**Elastic constant C13 and maximum zone-centre phonon frequency without LO shift: results for crystals that contain indium**

Calculations with PET-OMat-S in UPET 0.3.1 gave elastic constant C13 and maximum zone-centre phonon frequency without LO shift for 7 crystals that contain indium, as tabulated below. Mean atomic mass comes directly from the chemical formula, not from the calculations.

```
crystal	structure	C13 (GPa)	max. phonon at Γ, no LO shift (cm⁻¹)	mean atomic mass (u)
TiInN2	P4/mmm	132	507.45	48
Y3AlInN5	R3m	84	599.39	48
GdInPb	P6_3/mmc	23	118.80	160
GaIn4N5	R3m	67	616.42	60
In2AsP	R-3m	45	179.59	84
Mn3In2Co3	P-4m2	97	246.10	71
Sc5In2N7	R-3m	88	617.04	39
```

Mean atomic mass and elastic constant C13 tend to move in opposite directions: where mean atomic mass is higher, elastic constant C13 is usually lower. An exception: Mn3In2Co3 has a mean atomic mass of 71 u against 48 u for Y3AlInN5, so the higher value, but an elastic constant C13 of 97 GPa against 84 GPa, which is higher. TiInN2 has the highest elastic constant C13, 132 GPa, and GdInPb the lowest, 23 GPa. The 4 entries that contain nitrogen have an average elastic constant C13 of 93 GPa, compared with 55 GPa for all other entries.